In SevenNet, with SevenNet-0, the volume per atom, density and formation energy were calculated for 9 crystals that contain tin, and the table reports the results. The mean atomic mass is not a calculated result but follows from the formula.

| crystal | structure | mean atomic mass (u) | volume per atom (Å³) | density (g/cm³) | formation energy (eV/atom) |
|---|---|---|---|---|---|
| Ge5SnN8 | F-43m | 42.4 | 10.895 | 6.5 | 0.043 |
| HfSn3F10 | Pmmm | 51.8 | 13.879 | 6.2 | −2.663 |
| SnSO3 | P2_1/m | 39.8 | 16.405 | 4.0 | −1.244 |
| SiGe2Sn3O12 | P2 | 40.1 | 16.887 | 3.9 | −1.686 |
| Si3SnO8 | R3m | 27.6 | 19.812 | 2.3 | −2.384 |
| ErCuSn | half-Heusler | 116.5 | 22.314 | 8.7 | −0.607 |
| AlSn | R-3m | 72.8 | 22.402 | 5.4 | 0.139 |
| IrSn4 | Ccce | 133.4 | 23.998 | 9.2 | −0.227 |
| La5Sn3 | P6_3/mcm | 131.3 | 34.529 | 6.3 | −0.719 |

Where the mean atomic mass is higher, the volume per atom is usually larger too. With a mean atomic mass of 42.4 u, Ge5SnN8 exceeds Si3SnO8 (27.6 u) in this respect, yet the volume per atom of Ge5SnN8, 10.895 Å³, is smaller than that of Si3SnO8, 19.812 Å³. Likewise, HfSn3F10 has a higher mean atomic mass than SiGe2Sn3O12 (51.8 u and 40.1 u, respectively), but the volume per atom of HfSn3F10 is smaller, at 13.879 Å³ against 16.887 Å³.